Calculated volume per atom and density of crystals of space group Pmma

The table lists the calculated volume per atom and density of 10 crystals of space group Pmma, obtained with PBE in SIESTA 5.4.2.

| crystal | volume per atom (Å³) | density (g/cm³) |
|---|---|---|
| WMoO5 | 12.33 | 6.920 |
| AuTe2I | 32.45 | 7.408 |
| PtMo | 15.38 | 15.708 |
| ZrTaSi4 | 15.96 | 6.666 |
| ZnCdGeO4 | 12.34 | 6.043 |
| SiSn | 28.16 | 4.328 |
| TiTaSi4 | 14.80 | 6.381 |
| HfTaSi4 | 15.78 | 8.272 |
| TaNbSi4 | 15.22 | 7.021 |
| InCu3O2 | 16.10 | 5.799 |

The density ranges from 4.328 g/cm³ for SiSn to 15.708 g/cm³ for PtMo. The table shows no clear relation between volume per atom and density. Dividing the mean atomic mass by the volume per atom gives the density. The factor 1.6605 converts the result from u per Å³ to g/cm³. The volume per atom of PtMo (15.38 Å³) is close to that of TaNbSi4 (15.22 Å³), while the density is 15.708 g/cm³ and 7.021 g/cm³ respectively. In the series TiTaSi4 6.381 g/cm³, ZrTaSi4 6.666 g/cm³, HfTaSi4 8.272 g/cm³, where one element moves down a group of the periodic table, the density rises at each step.